Ionisation energy, band gap and electron affinity of films with (11-20) faces

Below you'll find 18 films with (11-20) faces with their ionisation energy, band gap and electron affinity. These are calculated values. The method was PBEsol, run in Quantum ESPRESSO.

| crystal | crystal structure | film | ionisation energy (eV) | band gap (eV) | electron affinity (eV) |
|---|---|---|---|---|---|
| SiC(11-20) | wurtzite | 10.8 Å, H-capped | 5.0 | 2.64 | 2.4 |
| Zn2SeS(11-20) | P3m1 | 3.9 Å | 6.1 | 2.95 | 3.2 |
| Mg2TeS(11-20) | – | 9 Å, S at the surface | 6.1 | 2.69 | 3.4 |
| ZnCd4Te4Se(11-20) | R3m | 4.5 Å | 5.4 | 1.98 | 3.5 |
| Li2Ga2S3O(11-20) | – | 8 Å, O at the surface | 5.8 | 2.23 | 3.5 |
| InSb(11-20) | wurtzite | 4.6 Å | 5.0 | 1.32 | 3.7 |
| YScIn2N4(11-20) | R-3m | 6.7 Å | 4.1 | 0.29 | 3.8 |
| ZnHgSeS(11-20) | R3m | 4.1 Å | 5.7 | 1.71 | 4.0 |
| ScInS2(11-20) | – | 7 Å, S at the surface | 5.0 | 0.99 | 4.0 |
| MgCd3Te2S2(11-20) | R3m | 8.7 Å | 5.6 | 1.53 | 4.1 |
| Ge4SnTe4Se(11-20) | R3m | 8.4 Å | 4.6 | 0.53 | 4.1 |
| GaCuO2(11-20) | P6_3/mmc | 5.9 Å | 4.9 | 0.80 | 4.1 |
| MgZn3O4(11-20) | P3m1 | 8.1 Å | 5.9 | 1.67 | 4.2 |
| CdHg4Te5(11-20) | R3m | 9.2 Å | 5.0 | 0.72 | 4.2 |
| Ga4AsPN2(11-20) | – | 7 Å, P at the surface | 5.1 | 0.63 | 4.5 |
| Si4C(11-20) | R3m | 3.5 Å | 5.0 | 0.54 | 4.5 |
| GaAgO2(11-20) | R-3m | 9.0 Å | 5.3 | 0.73 | 4.5 |
| Al3In2As5(11-20) | R3m | 6.2 Å | 5.2 | 0.31 | 4.9 |

Band gap and electron affinity mostly move in opposite directions. Where the band gap is larger, the electron affinity is usually smaller. Compare MgZn3O4(11-20) with YScIn2N4(11-20). MgZn3O4(11-20) has the larger band gap of the two, 1.67 eV against 0.29 eV. Its electron affinity is still larger, 4.2 eV against 3.8 eV. The band gap of Zn2SeS(11-20) is the largest here, 2.95 eV. The band gap of YScIn2N4(11-20) is the smallest, 0.29 eV.